Below are band gap and static permittivity of 18 crystals of two elements. We calculated them with the unnamed plane-wave code at the PBE level. PBE tends to give band gaps that are too small compared with measurements.

```
crystal,structure,band gap (eV),static relative permittivity
AgCl,rock salt,0.92,15.41
Ga2Te5,I4/m,0.97,22.79
CsAu,CsCl type,1.08,10.29
GaP,zinc blende,1.58,12.86
Na2Se,antifluorite,2.01,7.50
ZnS,P3m1,2.03,9.33
Li2Te,antifluorite,2.51,8.71
MgSe,R3m,2.55,7.31
MgSe,wurtzite,2.56,7.36
Li2Se,antifluorite,2.98,8.21
MgS,P6_3mc,3.37,6.74
Li2S,antifluorite,3.39,7.77
ZrO2,Pca2_1,3.85,28.97
ZrO2,P4_2/nmc,4.03,93.96
Li2O,antifluorite,4.98,7.84
SiO2,rutile,5.04,11.85
CaF2,fluorite,7.14,8.73
CaF2,Pnma,7.47,13.11
```

The highest static permittivity in the table belongs to ZrO2 (P4_2/nmc), at 93.96. The lowest belongs to MgS, at 6.74. The band gap does not follow the static permittivity in any obvious way. 4 crystals in the table contain oxygen. Their mean static permittivity is 35.66, compared with 10.44 for the remaining ones.